The table below lists the density of states near the Fermi level, formation energy and Fermi velocity of 8 crystals that contain yttrium, calculated with PBEsol in GPAW.

```
crystal            DOS within 0.2 eV of the Fermi level (states/eV per atom)  formation energy (eV/atom)  mean Fermi velocity (×10⁵ m/s)
YAu3 (Cu3Au type)                                                      0.531                     -0.5592                            7.00
YNi (CsCl type)                                                        0.637                     -0.3650                            6.48
LuYPCl (R3m)                                                           0.378                     -1.5666                            5.13
LuYMgOs (F-43m)                                                        0.602                     -0.1269                            4.55
YCuTeO (P3m1)                                                          0.212                     -1.5689                            3.15
YNbPt2 (Amm2)                                                          0.692                     -0.7354                            3.08
YVRu2 (P4/mmm)                                                         0.760                     -0.2010                            2.70
YZrHf2 (P-6m2)                                                         0.919                      0.0754                            2.66
```

Of all entries, YCuTeO has the lowest density of states near the Fermi level at 0.212 states/eV per atom, and YZrHf2 the highest at 0.919 states/eV per atom. The formation energy and the density of states near the Fermi level tend to rise together: a higher formation energy usually comes with a higher density of states near the Fermi level. LuYMgOs goes against this trend. Its formation energy is higher than that of YNbPt2, -0.1269 eV/atom against -0.7354 eV/atom. Yet its density of states near the Fermi level is lower, 0.602 states/eV per atom against 0.692 states/eV per atom.